Values of work function, mean nearest-neighbour distance and surface energy for 8 films with (100) faces that contain gallium. They were calculated in GPAW with PBEsol.

| crystal | crystal structure | film | work function (eV) | mean nearest-neighbour distance (Å) | surface energy (J/m²) |
|---|---|---|---|---|---|
| Ga3Sb2As(100) | Imm2 | 6.3 Å | 4.77 | 2.53 | 0.614 |
| Al6Ga(100) | C2/m | 9.4 Å | 4.07 | 2.79 | 1.028 |
| GaPt2Sb(100) | Pmn2_1 | 3.8 Å | 4.40 | 2.55 | 0.988 |
| Ga3Co(100) | P4_2/mnm | 9.3 Å | 4.41 | 2.36 | 1.753 |
| NbGa3(100) | I4/mmm | 7.5 Å | 4.49 | 2.66 | 1.790 |
| BaLi2Ga2(100) | I4/mmm | 9.9 Å | 2.81 | 2.74 | 0.600 |
| NaGa4(100) | I4/mmm | 4.2 Å | 3.67 | 2.67 | 0.663 |
| SrGa4(100) | I4/mmm | 8.8 Å | 3.85 | 2.76 | 0.779 |

The work function of Ga3Sb2As(100) is 4.77 eV, the largest here. The work function of BaLi2Ga2(100) is 2.81 eV, the smallest here. The mean nearest-neighbour distance mostly runs against the work function. A larger work function tends to mean a smaller mean nearest-neighbour distance. Al6Ga(100) goes against this: its work function is larger than that of BaLi2Ga2(100) (4.07 eV against 2.81 eV), yet its mean nearest-neighbour distance is larger (2.79 Å against 2.74 Å).